The volume per atom, elastic constant C33 and bulk modulus of crystals of four elements

This table brings together 10 crystals of four elements and reports their volume per atom, elastic constant C33 and bulk modulus, which we compute with PET-OMat-S in UPET.

```
crystal             volume per atom (Å³)  C33 (GPa)  bulk modulus (GPa)
Ta2Mo3CN4 (P3m1)                   10.56        698                 342
Al2Ga2InN5 (R3m)                   12.12        367                 162
CsYSn2O6 (P4/mmm)                  14.05        279                 137
CoNiRuSi6 (P3m1)                   13.79        222                 151
Al6Sb3As2P (P3m1)                  26.29        118                  57
Zn3HgTe3S (P3m1)                   28.88         86                  42
Cd2Hg2TeS3 (P3m1)                  28.94         81                  44
CaFe2AsP (I4mm)                    15.54         78                  82
TiCdCu2Te4 (I-42m)                 29.55         61                  47
KSbN2O8 (R-3)                      12.32         41                  42
```

A mean bulk modulus of 182 GPa characterizes the 3 crystals that contain nitrogen, while the remaining crystals average 80 GPa. The table shows a tendency for the elastic constant C33 to increase along with the bulk modulus. Compare TiCdCu2Te4 with Zn3HgTe3S: the bulk modulus of TiCdCu2Te4, 47 GPa, exceeds that of Zn3HgTe3S, 42 GPa, yet the elastic constant C33 of TiCdCu2Te4, 61 GPa, is lower than the 86 GPa of Zn3HgTe3S.